## Calculated formation energy, band gap and bulk modulus of crystals that contain arsenic

Using VASP 6.6.1 at the LAK level, we obtain the formation energy, band gap and bulk modulus for 13 crystals that contain arsenic. The table below summarizes them.

```
crystal    structure  formation energy (eV/atom)  band gap (eV)  bulk modulus (GPa)
Al4Sb3As       P-43m                     −0.3001            1.2               56.47
AlInAs2        P-4m2                     −0.5012            1.4               62.63
Al4SbAs3        Pmm2                     −0.4722            1.5               66.48
Al3As2P        I-4m2                     −0.6362            2.2               77.66
Al4AsP3        P-43m                     −0.7111            2.1               85.96
Al2InAsP2       P3m1                     −0.5668            1.5               76.15
Al4As3P        P-43m                     −0.6237            2.1               77.85
Al4SbAs3       P-43m                     −0.4644            1.4               66.26
Mg3As2         P-3m1                     −0.6203            1.6               58.02
Al3Sb2As        P3m1                     −0.3143            0.9               57.14
Al4As3P         Pmm2                     −0.6250            2.1               77.36
Ca3SbAs         Pmm2                     −1.0014            1.2               31.03
K2Ca2BiAs       P4mm                     −0.8205            1.3               22.39
```

Among these crystals, Al4AsP3 has the highest bulk modulus, 85.96 GPa, and K2Ca2BiAs the lowest, 22.39 GPa. A higher bulk modulus tends to go with a larger band gap in this table.

One exception concerns Al3Sb2As and K2Ca2BiAs: Al3Sb2As has the higher bulk modulus, 57.14 GPa compared with 22.39 GPa, but its band gap, 0.9 eV, is smaller than the 1.3 eV of K2Ca2BiAs. Likewise, Al4AsP3 reaches a higher bulk modulus than Al3As2P (85.96 GPa versus 77.66 GPa) and still has a smaller band gap, with 2.1 eV against 2.2 eV.